# Calculated band gaps for crystals that contain oxygen

Calculated here with PBE+D3(BJ) in Quantum ESPRESSO: band gaps of 7 crystals that contain oxygen, one row per crystal. Structures were relaxed beforehand with PBEsol. Mean atomic mass comes from the chemical formula, not from the calculations.

| crystal | structure | mean atomic mass (u) | band gap (eV) |
|---|---|---|---|
| Ca3CdO4 | Cmmm | 37.1 | 2.739 |
| LaClO | P4/nmm | 63.5 | 4.094 |
| Mg2Hg2OF6 | Pmmn | 52.7 | 2.016 |
| SnO2 | C222_1 | 50.2 | 2.218 |
| KBaNaSnO4 | P-1 | 47.8 | 1.583 |
| AuO2 | I4_1/amd | 76.3 | 0.000 |
| ZnO | P4_2/mnm | 40.7 | 0.900 |

LaClO has the largest band gap of the set, 4.094 eV, while the smallest band gap is that of AuO2, 0.000 eV. No clear relation between mean atomic mass and band gap shows up in this table.